The table holds calculated density and lattice parameter a for 12 crystals of space group P3m1 that contain sulfur. The method was rev-vdW-DF2, and the program was CP2K. Note the mean atomic mass column. It is taken from the formula, not from the calculations.

```
crystal     density (g/cm³)  mean atomic mass (u)   a (Å)
ZrNbSnS6              4.260                    55  4.5106
ZrSeS                 4.665                    67  3.7206
Cd2Hg2SeS3            6.085                   100  4.2564
WSnSeS3               6.281                    80  3.4448
ReSnSeS3              6.311                    80  3.4915
TaMoSe2S2             6.879                    83  3.3161
Hg2SeS                7.433                   128  4.3167
TaW3SeS7              7.644                    86  3.2277
TaMoTe3S              7.670                   115  3.5464
Ta2TeSe2S             8.233                   113  3.5122
WSeS                  8.383                    98  3.2408
Re2Se3S               9.197                   107  3.2113
```

Of all the crystals, ZrNbSnS6 has the largest lattice parameter a. It is 4.5106 Å. At the other end stands Re2Se3S, with 3.2113 Å. The density and the lattice parameter a mostly move in opposite ways. A crystal with a higher density usually has a smaller lattice parameter a. The trend fails for Hg2SeS and WSnSeS3. Their density values are 7.433 g/cm³ and 6.281 g/cm³. Their lattice parameter a values are 4.3167 Å and 3.4448 Å. The lattice parameter a of Hg2SeS is larger, although its density is higher. On average, the lattice parameter a is 3.3044 Å for the crystals that contain tungsten, of which there are 3. It is 3.7646 Å for the rest.